### Crystals of four elements: minimum direct gaps

For 8 crystals of four elements, the table gives the minimum direct gaps as calculated with rev-vdW-DF2 in VASP. The structures used here are those relaxed with PBEsol. The column of mean atomic mass is derived from the formula and is not a result of the calculations.

```
crystal     structure  minimum direct gap (eV)  mean atomic mass (u)
Sr2ZrSnO6        I4/m                     4.16                  48.1
La2ScAlO6      P4/mmm                     2.96                  44.6
K4TaAlCl12       R-3m                     1.28                  43.9
Sr2TiSnO6        I4/m                     3.06                  43.8
HfZn4SiO8         I-4                     2.56                  42.6
SiSnN2O            Cc                     2.40                  38.2
ScAlInN3         P3m1                     2.25                  38.1
LiSiNO         Pca2_1                     5.63                  16.3
```

In the table, LiSiNO has the largest minimum direct gap, at 5.63 eV, and K4TaAlCl12 has the smallest minimum direct gap, at 1.28 eV. No clear connection between the minimum direct gap and the mean atomic mass can be seen here.